Density of states near the Fermi level and net spin moment per atom across sheets that contain vanadium

This table lists 8 sheets that contain vanadium. For each one it gives the density of states near the Fermi level and net spin moment per atom. All values were calculated with LDA (VWN) in FLEUR. The geometries here were relaxed with PBE+D3(BJ) first. These calculations used them as they were.

| crystal | form | DOS within 0.2 eV of the Fermi level (states/eV per atom) | net moment per atom (μB) |
|---|---|---|---|
| HfVS4 | 2 layers | 0.555 | 0.15 |
| VSe2 | 4 layers | 0.771 | 0.00 |
| TaVTe4 | 2 layers | 0.696 | 0.14 |
| VAsBr | 2 layers | 1.029 | 0.00 |
| VTe2 | turned 180°, Te over a deeper Te | 0.881 | 0.00 |
| TiVS4 | single layer | 0.597 | 0.00 |
| HfVTe4 | 2 layers | 0.584 | 0.20 |
| TiVTe4 | single layer | 0.696 | 0.16 |

Split the table. The 4 crystals that contain tellurium have a mean net spin moment per atom of 0.12 μB. The others have 0.04 μB. The net spin moment per atom and the density of states near the Fermi level mostly pull in opposite directions. The crystals with the larger net spin moment per atom tend to have the lower density of states near the Fermi level. But look at TaVTe4 and TiVS4. TaVTe4 has the larger net spin moment per atom, 0.14 μB against 0.00 μB. Yet its density of states near the Fermi level is higher: 0.696 states/eV per atom against 0.597 states/eV per atom.